Summary of calculated minimum direct gap, mean nearest-neighbour distance and electron affinity in films that contain indium

This table covers 7 films that contain indium. The minimum direct gap, mean nearest-neighbour distance and electron affinity shown for each were computed with PBEsol, and the runs were done in Quantum ESPRESSO.

```
crystal          crystal structure                    film  minimum direct gap (eV)  mean nearest-neighbour distance (Å)  electron affinity (eV)
GaInAs2(100)                Pmn2_1                   8.3 Å                     1.02                               2.4885                     3.9
ScInO3(11-20)                  R3c                   5.4 Å                     2.04                               2.0246                     4.5
Sc3In2N5(010)                 Immm                   6.9 Å                     0.85                               2.2290                     3.2
InAlN2(11-20)                  R3m                   8.3 Å                     0.87                               1.9141                     4.4
In2PN(110)                       –   8 Å, N at the surface                     0.32                               2.2535                     4.7
GaInN2(11-20)                    –  8 Å, In at the surface                     0.76                               1.9577                     4.7
ScAlInN3(11-20)               P3m1                   9.4 Å                     0.40                               2.0525                     3.8
```

We see no clear trend linking the minimum direct gap to the electron affinity in this set.